## Values of formation energy and volume per atom for crystals of space group Pmmm

This table lists the formation energy and volume per atom of 8 crystals of space group Pmmm, calculated with PET-OMat-S in UPET 0.3.1. The mean atomic mass column comes straight from the chemical formula, not from the calculations.

```
crystal,mean atomic mass (u),formation energy (eV/atom),volume per atom (Å³)
Re7W,185.91,0.1039,15.3
Cd8Te7S,114.03,-0.2937,27.9
NbCoNiIr,100.69,-0.3434,13.3
AlNiCuIr,85.36,-0.3941,12.6
LiLaPbP2,83.00,-0.7182,22.2
Al3RhRu2,64.33,-0.8067,13.5
VCoSi2,41.51,-0.3412,11.8
YAl2N3,30.82,-1.0990,10.9
```

The volume per atom and the mean atomic mass mostly move together, so a larger volume per atom usually means a higher mean atomic mass. Compare LiLaPbP2 with NbCoNiIr. Although the volume per atom of LiLaPbP2 is larger (22.2 Å³ against 13.3 Å³), its mean atomic mass is lower, at 83.00 u against 100.69 u. The same happens with Al3RhRu2 and AlNiCuIr: Al3RhRu2 has the larger volume per atom, 13.5 Å³ versus 12.6 Å³, while its mean atomic mass is lower, 64.33 u versus 85.36 u. The volume per atom ranges from 10.9 Å³ for YAl2N3 up to 27.9 Å³ for Cd8Te7S.

Some of these crystals exist only on paper, and calculations of this kind can't say whether all of them can be made.